# Sheets that contain oxygen compared by energy above the bulk, ionisation energy and band gap

Listed below are 8 sheets that contain oxygen, each with its energy above the bulk, ionisation energy and band gap, all calculated with PBE+D3(BJ) as implemented in Quantum ESPRESSO.

```
crystal              form  energy above the bulk (J/m²)  ionisation energy (eV)  band gap (eV)
SrH4O3           2 layers                         1.080                    6.30           4.13
K2Pb3C3O9F2      2 layers                         0.526                    5.06           3.13
CaH2O2           2 layers                         0.523                    4.82           3.73
SrBi2O4      single layer                         0.458                    4.66           3.00
Hg3B2O6          2 layers                         0.445                    6.60           3.06
SnO2             3 layers                         0.349                    8.23           2.07
AgNO2            5 layers                         0.348                    6.45           0.95
H3OF             2 layers                         0.164                    8.91           7.01
```

The table shows a broad inverse tendency: where the ionisation energy is higher, the energy above the bulk is usually lower. SrH4O3 departs from this trend. Its ionisation energy is higher than that of SrBi2O4 (6.30 eV against 4.66 eV), yet its energy above the bulk is higher (1.080 J/m² against 0.458 J/m²). The energy above the bulk ranges from 0.164 J/m² for H3OF to 1.080 J/m² for SrH4O3.